## Point defects in crystals that contain mercury compared by change in volume per atom and distance to the site's neighbours

We start from 12 point defects in crystals that contain mercury. For each of them the table gives the change in volume per atom and distance to the site's neighbours, calculated at the CHGNet 0.3.0 level with the chgnet package.

| crystal | crystal structure | defect | change in volume (%) | mean distance to neighbours (Å) |
|---|---|---|---|---|
| Mg2ZnCd2HgTe6 | C2 | Bi-doped, cell of 36 atoms | 1.2 | 3.00 |
| MgHg2Te2Se | P3m1 | 25% Ag | -2.1 | 2.72 |
| CdHg2S3 | P3m1 | Sb-doped, cell of 24 atoms | 1.1 | 2.68 |
| HgCdTe2 | P3m1 | 25% Al | -1.4 | 2.64 |
| Cd3Hg2Te3Se2 | R3m | Al-doped, cell of 30 atoms | -1.2 | 2.64 |
| HgAl2Se4 | C2 | 25% Sn, +3% biaxial strain in the (110) plane | 2.5 | 2.63 |
| SrHg2Si2 | Imm2 | 25% Al, −1.2% biaxial strain in the (001) plane | 1.7 | 2.62 |
| LiHgP | R3m | In-doped, +3% biaxial strain in the (111) plane, cell of 24 atoms | 0.1 | 2.62 |
| MgCdHg3S5 | Imm2 | 6.67% Ag | -0.4 | 2.56 |
| ZnHgTeS | R3m | 25% As | -3.1 | 2.49 |
| CuAgHgSnS4 | I-4 | Mn-doped, cell of 64 atoms | 0.7 | 2.43 |
| CdHgS2 | Cm | 12.5% Mn, +0.8% biaxial strain in the (10-10) plane | -1.0 | 2.41 |

We looked for a link between the change in volume per atom and the distance to the site's neighbours in this table and found none that is clear. Averaged over the 3 crystals that contain magnesium, the distance to the site's neighbours is 2.76 Å. For the remaining crystals the average is 2.57 Å. No crystal in the table exceeds Bi-doped Mg2ZnCd2HgTe6 in distance to the site's neighbours (3.00 Å), and none falls below CdHgS2 with 12.5% Mn (2.41 Å).